For 10 point defects in crystals that contain rhenium, the maximum shift of a host atom and defect formation energy given in the table were obtained from PET-MAD-S 1.6 calculations performed with UPET 0.3.1.

```
crystal     crystal structure                                                                                                         defect  max. shift of a host atom (Å)  defect formation energy (eV)
Re3MoTe4S4                R3m                                                             Mo-on-Te antisite (next to 3 Re), cell of 24 atoms                           0.05                         3.257
TiReGe                  P-62m                                                                            Ge-on-Ti antisite, cell of 27 atoms                           0.16                         3.312
PtRuRe2Si2             Pmn2_1                                                     Si vacancy (next to 3 Pt, 5 Re and 1 Ru), cell of 23 atoms                           0.19                         2.901
ZrRe2                P6_3/mmc                                                                                   Zr vacancy, cell of 35 atoms                           0.23                         3.827
Ti5Re24                 I-43m                                                          Ti vacancy (next to 15 Re and 1 Ti), cell of 28 atoms                           0.12                         3.143
Na2Re2AsP                P4mm  Re-on-Na antisite (next to 4 As, 4 Na, 1 P and 4 Re), +3% biaxial strain in the (001) plane, cell of 24 atoms                           0.29                         3.190
ReMoTe2S2                Imm2                                                           Te vacancy (next to 2 Mo and 1 Re), cell of 23 atoms                           0.11                         2.014
Ti4NbIr2Re               R-3m                                                                            Re-on-Ir antisite, cell of 32 atoms                           0.03                         1.232
Re                   P6_3/mmc                                                                              Re interstitial, cell of 37 atoms                           1.09                         7.900
AlRe2B2                  Cmmm                                                                                   Al vacancy, cell of 24 atoms                           0.06                         1.119
```

Among the crystals in the table, the Re interstitial in Re has the highest defect formation energy (7.900 eV), whereas the Al vacancy in AlRe2B2 has the lowest (1.119 eV). In general, a higher defect formation energy goes along with a larger maximum shift of a host atom in this set. Not all pairs follow the trend. For the Mo-on-Te antisite in Re3MoTe4S4, the defect formation energy is higher than for the Si vacancy in PtRuRe2Si2 (3.257 eV against 2.901 eV), while the maximum shift of a host atom of the Mo-on-Te antisite in Re3MoTe4S4 (0.05 Å) is smaller than that of the Si vacancy in PtRuRe2Si2 (0.19 Å). A further exception concerns the Ge-on-Ti antisite in TiReGe and the Re-on-Na antisite in Na2Re2AsP: although the Ge-on-Ti antisite in TiReGe has the higher defect formation energy (3.312 eV against 3.190 eV), its maximum shift of a host atom of 0.16 Å is smaller than the 0.29 Å found for the Re-on-Na antisite in Na2Re2AsP.